For 9 crystals of three elements, the volume per atom, formation energy and band gap were calculated in VASP at the PBE level and are listed in the table.

| crystal | volume per atom (Å³) | formation energy (eV/atom) | band gap (eV) |
|---|---|---|---|
| K5Sr2As3 (I4/mmm) | 36.87 | −0.583 | 0.203 |
| Mn2FeSn (Ama2) | 13.78 | 0.089 | 0.000 |
| RbGeBr3 (cubic perovskite) | 34.54 | −1.158 | 0.663 |
| LaVGe3 (P6_3/mmc) | 19.53 | −0.573 | 0.000 |
| Hf3SiO8 (P-43m) | 10.54 | −3.311 | 4.245 |
| NaSmS2 (P4/mmm) | 23.38 | −1.571 | 0.000 |
| Zn4TeS3 (Cm) | 22.38 | −0.660 | 0.806 |
| La5YO9 (R3) | 16.14 | −3.451 | 3.939 |
| Ga3InSb4 (R3m) | 31.66 | −0.132 | 0.000 |

The band gap and the formation energy tend to move in opposite directions: where the band gap is larger, the formation energy is usually lower. An exception appears with K5Sr2As3, whose band gap of 0.203 eV exceeds that of NaSmS2 (0.000 eV). Its formation energy, −0.583 eV/atom, is nevertheless higher than that of NaSmS2, −1.571 eV/atom.